### Table of minimum direct gaps for crystals of three elements

The table holds calculated minimum direct gaps. It covers 11 crystals of three elements. The method is PBEsol+D3(BJ), and the program is GPAW 26.7.0. The input structures had been relaxed with r2SCAN. The mean atomic mass is derived from the formula, not from the calculations.

```json
[
  {"crystal": "Rb2SiF6", "structure": "Fm-3m", "mean atomic mass (u)": 34.8, "minimum direct gap (eV)": 7.31},
  {"crystal": "Na2Be2O3", "structure": "P2_1/c", "mean atomic mass (u)": 16.0, "minimum direct gap (eV)": 4.39},
  {"crystal": "Mg4BeSe5", "structure": "I-4", "mean atomic mass (u)": 50.1, "minimum direct gap (eV)": 2.52},
  {"crystal": "Ca3ZnO4", "structure": "P-6m2", "mean atomic mass (u)": 31.2, "minimum direct gap (eV)": 2.28},
  {"crystal": "Zn6SeS5", "structure": "P3m1", "mean atomic mass (u)": 52.6, "minimum direct gap (eV)": 1.49},
  {"crystal": "Ga4AsP3", "structure": "P-43m", "mean atomic mass (u)": 55.8, "minimum direct gap (eV)": 1.23},
  {"crystal": "AlIn2P3", "structure": "P3m1", "mean atomic mass (u)": 58.3, "minimum direct gap (eV)": 1.11},
  {"crystal": "Al3SbAs2", "structure": "Cm", "mean atomic mass (u)": 58.8, "minimum direct gap (eV)": 1.02},
  {"crystal": "Al6Sb5As", "structure": "Cm", "mean atomic mass (u)": 70.5, "minimum direct gap (eV)": 1.01},
  {"crystal": "Ga2AsP", "structure": "R3m", "mean atomic mass (u)": 61.3, "minimum direct gap (eV)": 0.98},
  {"crystal": "KGeI3", "structure": "cubic perovskite", "mean atomic mass (u)": 98.5, "minimum direct gap (eV)": 0.36}
]
```

The minimum direct gap ranges from 0.36 eV for KGeI3 to 7.31 eV for Rb2SiF6. Where the mean atomic mass is higher, the minimum direct gap is usually smaller. Compare Rb2SiF6 with Na2Be2O3. The mean atomic mass of Rb2SiF6, 34.8 u, is higher than the 16.0 u of Na2Be2O3. The minimum direct gap of Rb2SiF6, 7.31 eV, is larger than the 4.39 eV of Na2Be2O3. This goes against the tendency.